A comparison of maximum atomic spin moment and gap between filled and empty levels in point defects in crystals that contain zinc

Using VASP with SCAN+rVV10, the maximum atomic spin moment and gap between filled and empty levels were calculated for 8 point defects in crystals that contain zinc, and the results are collected in the table below. The crystal structures used here had been relaxed beforehand with a different method, r2SCAN.

| crystal | crystal structure | defect | max. spin moment of an atom (μB) | gap between filled and empty levels (eV) |
|---|---|---|---|---|
| ZnGeN2 | Pna2_1 | V-doped, cell of 32 atoms | 1.0 | 0.77 |
| ZnO | zinc blende | Co-doped, cell of 32 atoms | 2.6 | 0.14 |
| ZnTe | zinc blende | Nb-doped, cell of 32 atoms | 1.9 | 0.00 |
| Zn4CdTeSe4 | R3m | Se vacancy (site 1 of 4), cell of 29 atoms | 0.0 | 0.02 |
| ZnAg2SiTe4 | I-4 | I-doped, cell of 40 atoms | 0.2 | 0.30 |
| TiZnO3 | R3c | Cu-doped, cell of 40 atoms | 0.7 | 1.14 |
| ZnS | wurtzite | Bi-doped, cell of 36 atoms | 0.3 | 0.00 |
| Cu2ZnSnSe4 | I-4 | W-doped, cell of 40 atoms | 1.4 | 0.03 |

The maximum atomic spin moment and the gap between filled and empty levels do not seem to be related in any clear way for these crystals.